Table of band gaps for crystals of space group I4/m that contain tellurium

The band gaps of 6 crystals of space group I4/m that contain tellurium were calculated with PBE in FLEUR and are tabulated below. Before these calculations, the structures were relaxed with PBEsol. The column for mean atomic mass reflects the formula alone, not the calculations.

| crystal | mean atomic mass (u) | band gap (eV) |
|---|---|---|
| Sn5TeS4 | 84.94 | 0.00 |
| B2Te5 | 94.23 | 0.63 |
| Nb5Te4 | 108.33 | 0.00 |
| In2Te5 | 123.95 | 0.79 |
| Pb5TeS4 | 129.18 | 0.27 |
| Tl2Te5 | 149.54 | 0.00 |

Here band gap gives no clear indication of mean atomic mass.